# Crystals of space group F-43m and their lattice parameter a and Fermi velocity

I ran 7 crystals of space group F-43m through CP2K 2026.2 at the PBE level. The table gives their lattice parameter a and Fermi velocity. The mean atomic mass follows from the formula alone. The calculations don't give it.

| crystal | a (Å) | mean atomic mass (u) | mean Fermi velocity (×10⁵ m/s) |
|---|---|---|---|
| Li2AlPd | 6.115 | 36.8 | 8.4 |
| ZrHfAlPt | 6.636 | 122.9 | 2.4 |
| InNiPd2 | 6.302 | 96.6 | 4.7 |
| ZnNiAuPd | 6.140 | 106.9 | 4.6 |
| AlCdNiCu | 6.137 | 65.4 | 8.3 |
| AlCu2Ag | 6.112 | 65.5 | 12.4 |
| InAuPdSb | 6.967 | 135.0 | 5.0 |

Of all these crystals, AlCu2Ag has the highest Fermi velocity and ZrHfAlPt the lowest. The values are 12.4 ×10⁵ m/s and 2.4 ×10⁵ m/s. There is a rough inverse trend. A higher Fermi velocity mostly comes with a smaller lattice parameter a. InAuPdSb and ZnNiAuPd go against this. InAuPdSb has the higher Fermi velocity of the two (5.0 ×10⁵ m/s against 4.6 ×10⁵ m/s), but its lattice parameter a is larger: 6.967 Å against 6.140 Å. Group the crystals by whether they contain aluminium. The 4 that do have a mean Fermi velocity of 7.9 ×10⁵ m/s. The others come to 4.8 ×10⁵ m/s.